Calculations with r2SCAN in GPAW supplied the densities of states near the Fermi level shown for the 6 crystals of space group Imm2 in this table. The mean atomic mass needs no calculation of this kind, since it is fixed by the formula of each crystal.

```
crystal     DOS within 0.2 eV of the Fermi level (states/eV per atom)  mean atomic mass (u)
TiTaCo2Ru2                                                      1.169                    91
TaSi4C5                                                         0.179                    35
TaNbCo2Ru2                                                      1.305                    99
Si3C                                                            0.085                    24
CsLaAs                                                          0.778                   116
Si3GeC2                                                         0.126                    30
```

The mean atomic mass and the density of states near the Fermi level move largely in step, and a higher density of states near the Fermi level is found mostly among the crystals whose mean atomic mass is higher. Compare CsLaAs with TiTaCo2Ru2. The former has the higher mean atomic mass, 116 u against 91 u, but its density of states near the Fermi level is lower, 0.778 states/eV per atom against 1.169 states/eV per atom. Taking only the 3 crystals that contain carbon, the density of states near the Fermi level averages 0.130 states/eV per atom, whereas the others average 1.084 states/eV per atom. No crystal here exceeds TaNbCo2Ru2 in density of states near the Fermi level, and none falls below Si3C, whose value of 0.085 states/eV per atom compares with 1.305 states/eV per atom for TaNbCo2Ru2.